**Crystals that contain niobium: density of states near the Fermi level and mean nearest-neighbour distance**

The density of states near the Fermi level and mean nearest-neighbour distance given here for 14 crystals that contain niobium are computed values. They come from MS-B86bl calculations carried out with VASP 6.6.1.

<table>
<tr><th>crystal</th><th>structure</th><th>DOS within 0.2 eV of the Fermi level (states/eV per atom)</th><th>mean nearest-neighbour distance (Å)</th></tr>
<tr><td>Ba2TiNbO6</td><td>Fm-3m</td><td>0.224</td><td>2.20</td></tr>
<tr><td>NbB</td><td>Cmcm</td><td>0.234</td><td>2.15</td></tr>
<tr><td>NbW2Si6</td><td>C222</td><td>0.238</td><td>2.55</td></tr>
<tr><td>BaNbO3</td><td>cubic perovskite</td><td>0.252</td><td>2.23</td></tr>
<tr><td>TaNbN2</td><td>P-3m1</td><td>0.259</td><td>2.22</td></tr>
<tr><td>NbMo2Si6</td><td>C222</td><td>0.274</td><td>2.55</td></tr>
<tr><td>HfTaNbC3</td><td>Imm2</td><td>0.285</td><td>2.25</td></tr>
<tr><td>Nb4W5</td><td>P-3m1</td><td>0.524</td><td>2.74</td></tr>
<tr><td>NbNiGe</td><td>P6_3mc</td><td>0.568</td><td>2.47</td></tr>
<tr><td>TaNb2Mo3</td><td>P4/mmm</td><td>0.594</td><td>2.78</td></tr>
<tr><td>NbFe3</td><td>Cu3Au type</td><td>0.655</td><td>2.58</td></tr>
<tr><td>Nb3Cu4</td><td>I4/mmm</td><td>0.662</td><td>2.61</td></tr>
<tr><td>Nb2AlN</td><td>R-3m</td><td>0.677</td><td>2.36</td></tr>
<tr><td>Nb2Pd</td><td>P4/nmm</td><td>0.808</td><td>2.74</td></tr>
</table>

The density of states near the Fermi level of Nb2Pd is the highest in this set, at 0.808 states/eV per atom. At the other end, Ba2TiNbO6 has a density of states near the Fermi level of 0.224 states/eV per atom. Sorting by mean nearest-neighbour distance roughly sorts the crystals by density of states near the Fermi level as well. Where the mean nearest-neighbour distance is larger, the density of states near the Fermi level is usually higher. Nb4W5 and Nb2AlN run against this trend. Nb4W5 has the larger mean nearest-neighbour distance (2.74 Å against 2.36 Å). Yet its density of states near the Fermi level is lower, at 0.524 states/eV per atom against 0.677 states/eV per atom.